**Degrees of spin polarisation near the Fermi level of crystals that contain silver: calculated values**

The following table covers 9 crystals that contain silver. The degrees of spin polarisation near the Fermi level given there were calculated in VASP with LDA. I should add that the mean atomic mass comes from the formula, not from the calculations.

```
crystal     structure  mean atomic mass (u)  degree of spin polarisation (%)
MnAgPtGe        F-43m                 107.6                             5.28
GaFeAg2Te4        I-4                 106.5                            13.78
Mn6GaAgN2       Fm-3m                  53.5                            14.76
Mn6ZnAgN2      P4/mmm                  53.1                            14.79
MnAgPtPb        F-43m                 141.3                            17.79
MnGaAgPt        F-43m                 106.9                            27.11
CoAg2Sn       Heusler                  98.3                            57.37
MnAg        CsCl type                  81.4                            60.34
AlCo2Ag        P4/mmm                  63.2                            70.46
```

Of the crystals in the table, AlCo2Ag has the highest degree of spin polarisation near the Fermi level, at 70.46 %, and MnAgPtGe has the lowest degree of spin polarisation near the Fermi level, at 5.28 %. As far as this table shows, the mean atomic mass gives no clear indication of the degree of spin polarisation near the Fermi level.